# Crystals that contain tungsten: volume per atom and density of states near the Fermi level

The volume per atom and density of states near the Fermi level given here for 7 crystals that contain tungsten are computed values. They come from r2SCAN-L calculations carried out with VASP. The column for mean atomic mass needs no calculation. The formula of each crystal determines it.

| crystal | volume per atom (Å³) | mean atomic mass (u) | DOS within 0.2 eV of the Fermi level (states/eV per atom) |
|---|---|---|---|
| Ta2AlW (P4_2/mmc) | 16.7 | 143.18 | 1.218 |
| HfW2N (Cmmm) | 14.7 | 140.04 | 0.693 |
| Ta2WMo3 (P4/mmm) | 16.5 | 138.93 | 0.479 |
| NbW (Cmmm) | 16.9 | 138.37 | 0.710 |
| TaWCN (Pmm2) | 10.7 | 97.70 | 0.072 |
| Al5W (R32) | 15.0 | 53.12 | 0.258 |
| ScWO4 (Cmmm) | 11.7 | 48.80 | 0.308 |

There is a tendency for density of states near the Fermi level and volume per atom to move in the same direction. Crystals with a higher density of states near the Fermi level mostly show a larger volume per atom. Ta2AlW and NbW run against this trend. Ta2AlW has the higher density of states near the Fermi level (1.218 states/eV per atom against 0.710 states/eV per atom). Yet its volume per atom is smaller, at 16.7 Å³ against 16.9 Å³.